This page collects calculated density, formation energy and mean nearest-neighbour distance for 10 crystals that contain cadmium. The calculations used SevenNet-l3i5 in SevenNet 0.13.0.

| crystal | density (g/cm³) | formation energy (eV/atom) | mean nearest-neighbour distance (Å) |
|---|---|---|---|
| CdSn2Te3 (P-3m1) | 6.4 | -0.29 | 3.141 |
| Cd4SeS3 (C2/m) | 6.0 | -0.50 | 2.737 |
| HgCdSe2 (R3m) | 6.4 | -0.42 | 2.699 |
| ZnCdTeSe (R3m) | 5.4 | -0.57 | 2.593 |
| MgZnCdSe3 (P3m1) | 4.5 | -0.85 | 2.562 |
| CdAu3P6 (C2) | 7.3 | -0.12 | 2.303 |
| MgCd3O4 (Amm2) | 5.6 | -1.38 | 2.112 |
| TiCd2SnO6 (R3) | 6.2 | -1.82 | 2.046 |
| MgZn3Cd2O6 (Cm) | 5.4 | -1.46 | 2.027 |
| CdSi2SnO6 (C2/c) | 4.8 | -2.11 | 1.769 |

Crystals with a higher formation energy mostly have a higher density as well. The tendency does not hold for ZnCdTeSe compared with TiCd2SnO6. ZnCdTeSe has the higher formation energy, -0.57 eV/atom against -1.82 eV/atom. Its density of 5.4 g/cm³ is still lower than the 6.2 g/cm³ of TiCd2SnO6. CdAu3P6 has the highest density here (7.3 g/cm³). MgZnCdSe3 has the lowest (4.5 g/cm³).

Some of these crystals exist only on paper. Calculations of this kind do not tell us which ones can be made.